Each of the 9 crystals of space group Pm-3m in the table was calculated with LDA in VASP, and the table gives the resulting shear modulus and Debye temperature.

```
crystal   shear modulus (GPa)  elastic Debye temperature (K)
V4N3O                     131                         739.55
Fe3RhN                    111                         529.56
Y4SeS3                     46                         355.06
Ti3NiSi8                   31                         386.58
NbO                       162                         672.19
Hf4C3N                    214                         575.06
Hf3TaC4                   214                         574.53
Ge                         28                         261.11
Y4Se3S                     40                         308.78
```

On the whole, Debye temperature and shear modulus rise together in this table: where the Debye temperature is higher, the shear modulus is mostly higher too. The comparison of V4N3O with Hf3TaC4 runs against the tendency: the Debye temperature of V4N3O is higher (739.55 K against 574.53 K), whereas its shear modulus is lower (131 GPa against 214 GPa).